# Calculated elastic constant C11 and estimated Vickers hardness for crystals that contain phosphorus

All 16 crystals that contain phosphorus in the table were run through VASP 6.6.1 with PBEsol to obtain their elastic constant C11 and estimated Vickers hardness.

```
crystal    structure  C11 (GPa)  estimated Vickers hardness (GPa)
B6PN5             R3     754.16                             44.66
Ga3P2N          P3m1     166.47                              7.92
AlGa3P4          R3m     163.05                              7.75
Ga3AsP2        I-4m2     155.26                              7.50
GaAlP2         P-4m2     160.66                              7.43
AlGa2InP4      P-4m2     148.40                              6.75
AlGa4As4P      I-4m2     140.26                              6.66
Ga4SbAs2P      I-42m     107.08                              6.31
Al4SbP3        P-43m     112.71                              6.05
InSiP            R3m     126.32                              5.95
Al2InAs2P      I-4m2     128.26                              5.40
AlIn3P4        I-42m     102.50                              5.33
Al2SbP           R3m     117.58                              5.32
Al2SbP          P3m1     114.91                              5.13
In3AsP2        I-4m2     110.13                              4.58
In4Sb2AsP       P3m1      79.80                              3.31
```

Looking down the estimated Vickers hardness column, the values run from 3.31 GPa for In4Sb2AsP to 44.66 GPa for B6PN5. Sorting by elastic constant C11 roughly sorts by estimated Vickers hardness as well, with a higher elastic constant C11 usually meaning a higher estimated Vickers hardness. An exception is Al2SbP (R3m) against Ga4SbAs2P. Its elastic constant C11 is higher (117.58 GPa against 107.08 GPa), yet its estimated Vickers hardness is lower (5.32 GPa against 6.31 GPa). A further pair goes against the trend as well. Compared with Al4SbP3, Al2InAs2P has the higher elastic constant C11, 128.26 GPa against 112.71 GPa, but its estimated Vickers hardness, at 5.40 GPa, is lower than the 6.05 GPa of Al4SbP3.